# Band gap and volume per atom in a set of crystals that contain barium

Listed below are 14 crystals that contain barium together with their band gap and volume per atom, each obtained from a PBE calculation in GPAW.

```
crystal                 band gap (eV)  volume per atom (Å³)
BaMgCd4Sb4 (P2/m)                 0.0                  30.3
BaSi2 (P4_332)                    0.0                  25.8
BaZrAl4Si4 (P2/m)                 0.0                  21.1
Ba3BiP (P6_3/mmc)                 0.0                  42.5
BaNi2GePb (I4mm)                  0.0                  22.9
Ba2AgAuBi2 (P-6m2)                0.0                  34.1
BaNaSnBiO6 (F-43m)                0.0                  14.7
BaSr4Al9 (R-3m)                   0.0                  25.9
Ba4Zr2Hf2S11O (I4/mmm)            0.6                  24.7
BaZrS3 (Pnma)                     1.0                  25.3
BaSnO2 (P4mm)                     1.1                  19.4
BaTi2SnO6 (Pmm2)                  1.8                  15.2
BaCaZr2O6 (Cmmm)                  3.2                  14.4
BaMgBO3F (P-6)                    4.2                  13.9
```

Taken as a whole, the table suggests that a smaller band gap usually accompanies a larger volume per atom. BaZrS3 and BaNaSnBiO6 illustrate an exception: the volume per atom of BaZrS3 (25.3 Å³) is larger than that of BaNaSnBiO6 (14.7 Å³), but the band gap of BaZrS3 (1.0 eV) is larger than that of BaNaSnBiO6 (0.0 eV). Of the crystals listed, Ba3BiP has the largest volume per atom, at 42.5 Å³, and BaMgBO3F the smallest volume per atom, at 13.9 Å³. Averaged over the 6 crystals that contain oxygen, the volume per atom is 17.1 Å³. For the remaining crystals the average is 28.5 Å³.